Point defects in crystals that contain aluminium: defect formation energy and maximum gap near the Fermi level

For 16 point defects in crystals that contain aluminium, we calculated the defect formation energy and maximum gap near the Fermi level. The calculations used PBEsol and were carried out in Quantum ESPRESSO 7.5.

```
crystal	crystal structure	defect	defect formation energy (eV)	max. gap near the Fermi level (eV)
Al6SbAsP4	Cm	P-on-Al antisite (site 2 of 6), cell of 36 atoms	2.69	0.47
Al2GaIn3N6	P31m	Ga-on-Al antisite, cell of 36 atoms	1.63	0.69
AlInCu2O4	P-3m1	In-on-Al antisite, cell of 32 atoms	3.28	0.69
ScAl2InN4	P3m1	In vacancy, cell of 31 atoms	6.08	0.89
GaAlP2	P3m1	Al vacancy (site 2 of 3), cell of 35 atoms	4.92	0.99
Na3AlP2	Ibam	Na interstitial, cell of 25 atoms	1.00	1.27
Al2GaAs3	Cc	Al-on-Ga antisite, cell of 36 atoms	-0.26	1.35
AlGa4AsP4	Cm	As-on-P antisite (site 1 of 4), cell of 30 atoms	0.25	1.37
Y3AlN4	P-43m	F interstitial, cell of 33 atoms	-4.20	1.51
Al3InP4	I-42m	In-on-Al antisite (site 1 of 2), cell of 32 atoms	0.82	1.54
InAlN2	P3m1	N vacancy (next to 1 Al and 3 In), cell of 35 atoms	1.96	1.85
GaAlN2	P3m1	Ga vacancy, cell of 35 atoms	7.64	2.21
AlInO3	C2/m	O vacancy (site 1 of 3), cell of 29 atoms	4.64	2.24
LiAl5O8	Pmna	O vacancy (site 2 of 3), cell of 27 atoms	6.67	2.62
AlBN2	R3m	B-on-Al antisite, cell of 52 atoms	-0.18	3.05
Sc2AlGaO6	R3	Al-on-Ga antisite, cell of 40 atoms	-2.82	4.39
```

The Ga vacancy in GaAlN2 has the highest defect formation energy in the table. The lowest belongs to the F interstitial in Y3AlN4. Knowing the maximum gap near the Fermi level of a crystal here says little about its defect formation energy. The defects are all neutral. Their energies are given for atoms exchanged with the pure elements.